This table contains 12 crystals that contain beryllium. Their band gap, formation energy and density were not taken from experiment but calculated with PBEsol in GPAW 26.7.0.

| crystal | band gap (eV) | formation energy (eV/atom) | density (g/cm³) |
|---|---|---|---|
| Be6BiAsP2 (Fmm2) | 0.0 | 0.01 | 4.462 |
| ZrBe12 (I4/mmm) | 0.0 | -0.17 | 2.822 |
| BeB12C2 (R-3m) | 0.0 | -0.03 | 2.439 |
| Be2PbS3 (P-3m1) | 0.0 | -0.48 | 5.589 |
| HfBeSi (P6_3/mmc) | 0.0 | -0.70 | 8.581 |
| Be3Ni (I4/mmm) | 0.0 | -0.30 | 4.248 |
| Be3CdSe3S (R3m) | 2.5 | -0.72 | 4.514 |
| ZnBeS2 (P6_3mc) | 2.7 | -0.92 | 3.436 |
| TaBe12 (I4/mmm) | 0.0 | -0.14 | 4.281 |
| BeCo2Ge (Heusler) | 0.0 | -0.37 | 8.204 |
| Be4GaRe (F-43m) | 0.0 | -0.05 | 8.163 |
| BeAuSb (P6_3mc) | 0.0 | 0.03 | 9.234 |

The formation energy and the band gap largely run in opposite directions: the larger the band gap, the lower the formation energy in most cases. Of all entries, BeAuSb has the highest formation energy, at 0.03 eV/atom, and ZnBeS2 the lowest, at -0.92 eV/atom.